**The band gap, ionisation energy and electron affinity of films with (001) faces**

SIESTA was used to compute the band gap, ionisation energy and electron affinity of 12 films with (001) faces with PBEsol. The table collects the results. The crystal structures were relaxed beforehand with a different method, r2SCAN.

| crystal | crystal structure | film | band gap (eV) | ionisation energy (eV) | electron affinity (eV) |
|---|---|---|---|---|---|
| ZnSb(001) | Pbca | 4.0 Å | 1.1 | 4.381 | 3.290 |
| Ta2O5(001) | C2/c | 5.4 Å | 2.7 | 7.274 | 4.580 |
| MgZnO2(001) | I4_1/amd | 4.3 Å | 1.5 | 4.447 | 2.932 |
| YWN3(001) | C2/c | 8.7 Å | 1.6 | 5.346 | 3.789 |
| MgH2(001) | rutile | 9.0 Å | 3.3 | 5.256 | 2.000 |
| Cu2S(001) | P4_32_12 | 5.2 Å | 1.3 | 4.699 | 3.424 |
| LuVO4(001) | I4_1/a | 11.0 Å | 2.5 | 7.243 | 4.722 |
| AgReO4(001) | I4_1/a | 8.5 Å | 2.0 | 7.104 | 5.134 |
| Sr2PdO3(001) | Immm | 12.7 Å | 0.2 | 2.449 | 2.239 |
| NaSb(001) | P2_1/c | 5.5 Å | 1.2 | 3.352 | 2.108 |
| Y2HfO5(001) | Cmcm | 5.4 Å | 2.9 | 3.813 | 0.933 |
| TaInO4(001) | P2/c | 10.3 Å | 2.6 | 6.628 | 4.002 |

- The electron affinity ranges from 0.933 eV for Y2HfO5(001) up to 5.134 eV for AgReO4(001).
- As a rule, the ionisation energy goes up with the electron affinity. It is a tendency, not a law.
- The tendency does not hold for ZnSb(001) and MgH2(001). With 3.290 eV against 2.000 eV, ZnSb(001) has the larger electron affinity, but with 4.381 eV against 5.256 eV, its ionisation energy is lower.
- AgReO4(001) and Ta2O5(001) also go against the trend. AgReO4(001) has the larger electron affinity, 5.134 eV against 4.580 eV. Yet its ionisation energy is lower, at 7.104 eV against 7.274 eV.